### Distance to the site's neighbours, density of states near the Fermi level and change in volume per atom of point defects in crystals that contain aluminium

This table collects calculated distance to the site's neighbours, density of states near the Fermi level and change in volume per atom for 9 point defects in crystals that contain aluminium, obtained with r2SCAN in the unnamed code.

```
crystal     crystal structure                                                                defect  mean distance to neighbours (Å)  DOS within 0.4 eV of the Fermi level (states/eV per atom)  change in volume (%)
TiAl3              Cu3Au type                                            Si-doped, cell of 64 atoms                             2.77                                                       0.51                  -0.3
TiAl4Mo                  Amm2                                            Ga-doped, cell of 36 atoms                             2.81                                                       0.57                   0.0
Al12CuRu                 Amm2                                            Ga-doped, cell of 56 atoms                             2.83                                                       0.39                   0.0
Al2Pt            antifluorite                                                                25% Zn                             2.59                                                       0.34                   0.2
Al4Cu15                P4/mmm                                                              3.33% Li                             2.59                                                       0.29                   0.3
AlNi                     R-3m  Pd-doped, +1.6% biaxial strain in the (0001) plane, cell of 32 atoms                             2.69                                                       0.45                   0.6
Nb2AlC               P6_3/mmc                                            Hf-doped, cell of 32 atoms                             2.23                                                       0.34                   0.6
AlGaPN                   Pmm2                                            Cd-doped, cell of 32 atoms                             2.38                                                       0.11                   1.4
Al5GaAs3N3               P3m1                                            Te-doped, cell of 48 atoms                             2.59                                                       0.07                   1.7
```

A higher density of states near the Fermi level mostly goes with a smaller change in volume per atom in this table. Pd-doped AlNi and Al2Pt with 25% Zn are one exception to this tendency: Pd-doped AlNi has the higher density of states near the Fermi level (0.45 states/eV per atom against 0.34 states/eV per atom), yet its change in volume per atom is larger (0.6 % against 0.2 %). The density of states near the Fermi level ranges from 0.07 states/eV per atom for Te-doped Al5GaAs3N3 to 0.57 states/eV per atom for Ga-doped TiAl4Mo.